### Calculated surface energy and mean nearest-neighbour distance of films with (111) faces

The table below gives the surface energy and mean nearest-neighbour distance of 10 films with (111) faces, calculated with CHGNet 0.3.0 in the chgnet package.

```
crystal     crystal structure    film  surface energy (J/m²)  mean nearest-neighbour distance (Å)
Au(111)                   fcc  12.0 Å                  0.356                                 2.89
Ti(111)                   fcc  14.2 Å                  0.613                                 2.81
Pd3Sn(111)         Cu3Au type  11.5 Å                  0.636                                 2.80
VPt3(111)          Cu3Au type   8.9 Å                  0.849                                 2.63
FePd3(111)         Cu3Au type   4.4 Å                  0.861                                 2.55
Fe3Ni(111)         Cu3Au type   6.2 Å                  1.120                                 2.52
FeNi3(111)         Cu3Au type   8.1 Å                  1.297                                 2.47
Ir(111)                   fcc   8.8 Å                  1.639                                 2.68
Ni(111)                   fcc  12.0 Å                  1.721                                 2.47
Mo(111)                   bcc  10.0 Å                  2.404                                 2.61
```

In the table, Mo(111) has the highest surface energy and Au(111) the lowest surface energy, with values of 2.404 J/m² and 0.356 J/m² respectively. Crystals with a larger mean nearest-neighbour distance tend, on the whole, to have a lower surface energy. This does not hold for Ir(111) and FePd3(111). The mean nearest-neighbour distance of Ir(111) is larger, at 2.68 Å against 2.55 Å, but its surface energy is higher, at 1.639 J/m² against 0.861 J/m². A further exception concerns Mo(111) and FeNi3(111): Mo(111) has the larger mean nearest-neighbour distance of the two (2.61 Å against 2.47 Å), yet its surface energy is higher than that of FeNi3(111) (2.404 J/m² against 1.297 J/m²).